Each row gives the net spin moment per atom and formation energy of one of 11 crystals of space group Pmm2, as calculated with PBE in VASP 6.6.1.

```
crystal       net moment per atom (μB)  formation energy (eV/atom)
NbFePb2O6                          0.5                       -1.73
KTiTeO                             0.3                       -1.38
RuSnPb2O6                          0.2                       -1.13
La4Ni3Sn8                          0.0                       -0.66
La4Fe3Sn8                          0.1                       -0.44
InNi2Sn                            0.0                       -0.21
Fe2CoNiPt3Rh                       1.3                       -0.16
TaCo8NiMo2                         0.2                       -0.10
CoNi3PdPt3                         0.7                       -0.06
Fe3CoNi5Pd3                        1.2                       -0.05
CoNiSn2                            0.1                        0.03
```

No clear link between net spin moment per atom and formation energy appears here. Formation energy ranges from -1.73 eV/atom for NbFePb2O6 to 0.03 eV/atom for CoNiSn2. Mean formation energy: -1.41 eV/atom for the 3 crystals that contain oxygen, -0.21 eV/atom for the rest.